# Summary of minimum optical phonon frequency and formation energy across crystals that contain carbon

Calculated minimum optical phonon frequency and formation energy for 7 crystals that contain carbon are tabulated here. Method: LDA, program: CP2K 2026.2.

| crystal | min. optical phonon at Γ (cm⁻¹) | formation energy (eV/atom) |
|---|---|---|
| ZrSiC2 (R3m) | 133.04 | 0.055 |
| Si3GeC2 (I-4m2) | 132.36 | 0.173 |
| Ge7C (R3) | 84.54 | 0.381 |
| Ge7C (Pmn2_1) | 47.08 | 0.346 |
| GePb6C (Pm) | 18.03 | 0.443 |
| AlNi3C (Pm-3m) | 105.20 | -0.229 |
| Al2TlPC (P4mm) | 70.39 | 0.121 |

The formation energy ranges from -0.229 eV/atom for AlNi3C to 0.443 eV/atom for GePb6C. Crystals with a higher formation energy mostly have a lower minimum optical phonon frequency. Not every pair follows this. For ZrSiC2 the formation energy is 0.055 eV/atom, for AlNi3C it is -0.229 eV/atom, yet the minimum optical phonon frequency of ZrSiC2, at 133.04 cm⁻¹, is higher than the 105.20 cm⁻¹ of AlNi3C. Mean formation energy: 0.336 eV/atom for the 4 crystals that contain germanium, -0.018 eV/atom for the rest.